I run revTPSS calculations in VASP for 11 crystals of space group I4/mmm, and the table shows the resulting density and volume per atom. The mean atomic mass is taken from the formula, not from the calculations.

| crystal | density (g/cm³) | mean atomic mass (u) | volume per atom (Å³) |
|---|---|---|---|
| Ga4Pt | 8.83 | 95 | 17.821 |
| NiCu3 | 9.42 | 62 | 10.988 |
| CaGe2 | 4.76 | 62 | 21.551 |
| Sc3In2N5 | 6.00 | 43 | 12.025 |
| Sc2AlN3 | 4.14 | 26 | 10.617 |
| SnPb4S5 | 7.11 | 111 | 25.883 |
| SrPd2As2 | 7.66 | 90 | 19.524 |
| Co3NiSi8 | 5.10 | 38 | 12.497 |
| SnPb4Se5 | 7.80 | 134 | 28.584 |
| SnPb4Te5 | 7.81 | 159 | 33.690 |
| ZrRu2N3 | 8.84 | 56 | 10.501 |

On the whole, the mean atomic mass rises with the volume per atom: where the volume per atom is larger, the mean atomic mass tends to be higher too. Compare CaGe2 with Ga4Pt. The volume per atom is 21.551 Å³ for CaGe2 and 17.821 Å³ for Ga4Pt. The mean atomic mass is 62 u and 95 u. So CaGe2 has the larger volume per atom and yet the lower mean atomic mass.